The following table gives the maximum zone-centre phonon frequency without LO shift and band gap of 13 crystals that contain hafnium. The values are results of PBEsol calculations carried out in VASP 6.6.1.

```
crystal     structure  max. phonon at Γ, no LO shift (cm⁻¹)  band gap (eV)
HfZnSi2O7          C2                                1125.8           4.04
Sr3HfTi2O9      P-3m1                                 855.7           2.21
CsCaHfNbO6      F-43m                                 833.2           2.42
HfTi2SiO8        Pmm2                                 822.2           1.65
ZrHfN2F2        P-4m2                                 655.6           3.39
YHfN2            R-3m                                 564.0           0.00
HfSnSO           P3m1                                 432.5           0.00
LiHfAlPd        F-43m                                 420.7           0.83
HfAl             Cmcm                                 400.3           0.00
HfP          P6_3/mmc                                 393.3           0.00
HfPtSi2        Pmc2_1                                 362.9           0.00
ZrHfPb2Se6         Cm                                 284.6           0.80
SrHfSb2Se2       P4mm                                 175.4           0.00
```

The band gap and the maximum zone-centre phonon frequency without LO shift broadly go together: crystals whose band gap is larger mostly have a higher maximum zone-centre phonon frequency without LO shift. An exception is ZrHfPb2Se6: its band gap is larger than that of YHfN2 (0.80 eV against 0.00 eV), yet its maximum zone-centre phonon frequency without LO shift is lower (284.6 cm⁻¹ against 564.0 cm⁻¹). Another exception is found for ZrHfN2F2 and Sr3HfTi2O9. The band gap of ZrHfN2F2 (3.39 eV) is larger than that of Sr3HfTi2O9 (2.21 eV), whereas the maximum zone-centre phonon frequency without LO shift of ZrHfN2F2, at 655.6 cm⁻¹, is lower than the 855.7 cm⁻¹ obtained for Sr3HfTi2O9.